The distance to the site's neighbours and change in volume per atom of point defects in crystals that contain tin compared

In the table that follows, each of 19 point defects in crystals that contain tin is listed with its distance to the site's neighbours and change in volume per atom, as calculated in UPET with PET-OMat-S.

| crystal | crystal structure | defect | mean distance to neighbours (Å) | change in volume (%) |
|---|---|---|---|---|
| Si5Ge3SnC3 | Cm | As-doped, cell of 24 atoms | 2.3782 | 0.1 |
| Si4GeSnC4 | P3m1 | B-doped, cell of 30 atoms | 2.0049 | 1.5 |
| Zn2Sn3O8 | P6_3mc | F-doped, cell of 26 atoms | 2.2586 | 1.0 |
| HfSnTe4 | Imma | 12.5% Cl | 2.9229 | 1.5 |
| Sc2Au2GeSn | P-4m2 | 12.5% Pb | 3.0022 | 3.8 |
| Ge11Sn5 | P3m1 | 6.67% Bi | 2.7839 | 0.8 |
| BaSnO3 | cubic perovskite | 14.3% Fe | 2.0642 | -1.1 |
| Si3Sn | P-4m2 | As-doped, +1.6% biaxial strain in the (001) plane, cell of 32 atoms | 2.5154 | 0.1 |
| Si2GeSnC2 | I-4m2 | As-doped, cell of 30 atoms | 2.0314 | -1.5 |
| Si3GeSn2N8 | Imm2 | Al-doped, cell of 28 atoms | 1.9621 | 1.8 |
| ZnSnBi2O6 | R3 | As-doped, cell of 40 atoms | 2.3428 | 1.3 |
| Si4Ge2SnC3 | P3m1 | 25% Ga | 2.0795 | 3.5 |
| Sn3N4 | P6_3/m | Ga-doped, cell of 28 atoms | 1.9526 | -1.8 |
| BeSnAs2 | I-42d | Si-doped, cell of 32 atoms | 2.4385 | -1.9 |
| Si5Ge3Sn2 | R3m | P-doped, cell of 30 atoms | 2.5046 | 0.0 |
| Si4GeSn3 | P-43m | 25% Ga | 2.6155 | 1.8 |
| Si2Ge3Sn | I-4m2 | 10% Ga, +1% biaxial strain in the (001) plane | 2.4863 | 0.4 |
| Si3Sn3N8 | C2 | Ga-doped, cell of 28 atoms | 1.9954 | 2.0 |
| CdSnF6 | R-3 | Ga-doped, +3% biaxial strain in the (0001) plane, cell of 32 atoms | 1.9318 | -0.9 |

Sorting the crystals by change in volume per atom leaves the distance to the site's neighbours scattered, so within this table the two are not clearly related. Of all the crystals in the table, Sc2Au2GeSn with 12.5% Pb has the largest change in volume per atom, 3.8 %, and Si-doped BeSnAs2 the smallest, -1.9 %.